### A look at mean nearest-neighbour distance and Debye temperature in crystals of three elements

For 10 crystals of three elements, we calculated the mean nearest-neighbour distance and Debye temperature with r2SCAN, using the unnamed code, and gathered the results in the table.

```
crystal	mean nearest-neighbour distance (Å)	elastic Debye temperature (K)
Sc2AlN3 (P4/mmm)	2.1206	969
Al4NiRu3 (Im-3m)	2.5591	570
VCo2Si2 (I4/mmm)	2.2991	545
BaNbO3 (cubic perovskite)	2.2198	526
MgTa2O6 (C2/m)	1.8802	391
CaMgGe (half-Heusler)	2.9268	366
TiGa2Ag (P-6m2)	2.7678	361
GePb4Te5 (R-3m)	3.1941	198
MgCdTe2 (P-3m1)	3.0034	161
PdSiGe (I-4m2)	2.6185	133
```

Sc2AlN3 has the highest Debye temperature in the table, at 969 K, and PdSiGe the lowest, at 133 K. Crystals with a larger mean nearest-neighbour distance tend to have a lower Debye temperature, though not in every case. The trend does not hold for Al4NiRu3 and MgTa2O6. With 2.5591 Å against 1.8802 Å, Al4NiRu3 is the one whose mean nearest-neighbour distance is larger, but its Debye temperature is higher (570 K against 391 K).